I ran PBEsol calculations in VASP 6.6.1 for 7 crystals of space group I-4m2 that contain sulfur and collected their lattice parameter a, heat capacity at 300 K and elastic constant C13 in the table below. Mean atomic mass is taken from the formula and is not an output of the runs.

| crystal | a (Å) | isobaric heat capacity at 300 K (J/(K·mol of atoms)) | mean atomic mass (u) | C13 (GPa) |
|---|---|---|---|---|
| Cd3Te2S | 4.45 | 24 | 104.1 | 40.8 |
| CdHg2S3 | 4.16 | 23 | 101.6 | 54.7 |
| ZnCd2Te2S | 4.34 | 24 | 96.2 | 42.7 |
| MgCd2Te2S | 4.43 | 24 | 89.4 | 39.1 |
| Zn2HgSe2S | 4.02 | 24 | 86.9 | 54.8 |
| BeCd2Te2S | 4.19 | 23 | 86.8 | 44.6 |
| Zn3Te2S | 4.14 | 24 | 80.6 | 46.0 |

Sorting by lattice parameter a roughly reverses the order by elastic constant C13, since larger lattice parameters a tend to come with lower elastic constants C13. I note Cd3Te2S against MgCd2Te2S as an exception: the lattice parameter a is 4.45 Å vs. 4.43 Å, so the lattice parameter a of Cd3Te2S is larger, while its elastic constant C13, 40.8 GPa, is higher than the 39.1 GPa I get for MgCd2Te2S. I get the highest elastic constant C13 for Zn2HgSe2S, at 54.8 GPa, and the lowest elastic constant C13 for MgCd2Te2S, at 39.1 GPa.